## Computed maximum zone-centre phonon frequency without LO shift, net spin moment per atom and basal-plane Drude plasma energy for crystals that contain cobalt

Listed below are the maximum zone-centre phonon frequency without LO shift, net spin moment per atom and basal-plane Drude plasma energy of 6 crystals that contain cobalt. All values are calculated, with PBEsol as the method and VASP 6.6.1 as the program.

```
crystal            max. phonon at Γ, no LO shift (cm⁻¹)  net moment per atom (μB)  basal-plane Drude plasma energy (eV)
CoRu (P4/nmm)                                    251.72                       0.6                                 7.818
CoCu2 (I4/mmm)                                   253.82                       0.5                                 6.548
Co2PtSi3 (P4/mmm)                                337.35                       0.1                                 5.042
Al3Co2Ir (P4/mmm)                                421.34                       0.0                                 3.811
Co2Cu (CdI2 type)                                298.97                       1.1                                 6.547
Co3Cu (P4/mmm)                                   268.52                       1.2                                 6.402
```

The highest basal-plane Drude plasma energy in the table belongs to CoRu (7.818 eV), the lowest to Al3Co2Ir (3.811 eV). Crystals with a higher maximum zone-centre phonon frequency without LO shift tend to have a lower basal-plane Drude plasma energy, although the relation is not strict. This does not hold for Co2Cu and Co3Cu. The maximum zone-centre phonon frequency without LO shift is 298.97 cm⁻¹ for Co2Cu and 268.52 cm⁻¹ for Co3Cu, while the basal-plane Drude plasma energy is 6.547 eV and 6.402 eV, so the basal-plane Drude plasma energy of Co2Cu is higher.